**Minimum optical phonon frequency, elastic constant C13 and elastic constant C11 for a set of crystals that contain silicon**

This table contains minimum optical phonon frequency, elastic constant C13 and elastic constant C11 of 12 crystals that contain silicon. The values come from PET-OMat-S calculations run in UPET 0.3.1. The mean atomic mass follows directly from the composition and is not a calculation result.

```
crystal             mean atomic mass (u)  min. optical phonon at Γ (cm⁻¹)  C13 (GPa)  C11 (GPa)
TaSi6C7 (R3m)                       31.0                             63.6       77.6      426.8
WSi2 (P6_222)                       80.0                            137.7      150.7      395.9
Ir3Mo3SiGe2 (P-6)                  115.3                             55.7      173.9      351.7
Mn4Co2SiSn (P-4m2)                  60.6                            132.9      167.8      328.0
PdIrSi (P-62m)                     108.9                             52.0      163.2      285.1
WMoSi (P3m1)                       102.6                             63.5      194.4      220.8
NiRuSi4 (R-3m)                      45.4                             85.2      124.0      185.2
Zr2NiRuSi2 (R-3m)                   66.4                            119.0      107.6      171.8
LaGaNi2Si (I4mm)                    70.8                             68.3       90.3      158.2
SiGe2 (P3m1)                        57.8                             63.1       25.5      140.5
Si2Ge3Sn (I-4m2)                    65.5                             61.9       41.3      116.7
YMg3Si2 (P6/mmm)                    36.3                             57.1       42.1       89.0
```

The data show a tendency for mean atomic mass to increase with elastic constant C13: entries with a higher elastic constant C13 mostly have a higher mean atomic mass. Compared with SiGe2, TaSi6C7 has a higher elastic constant C13 (77.6 GPa against 25.5 GPa) but a lower mean atomic mass (31.0 u against 57.8 u), contrary to the tendency. WMoSi has the highest elastic constant C13, at 194.4 GPa. SiGe2 has the lowest, at 25.5 GPa. The results do not address whether each crystal can be made. Not all of them have been made, and some exist only on paper.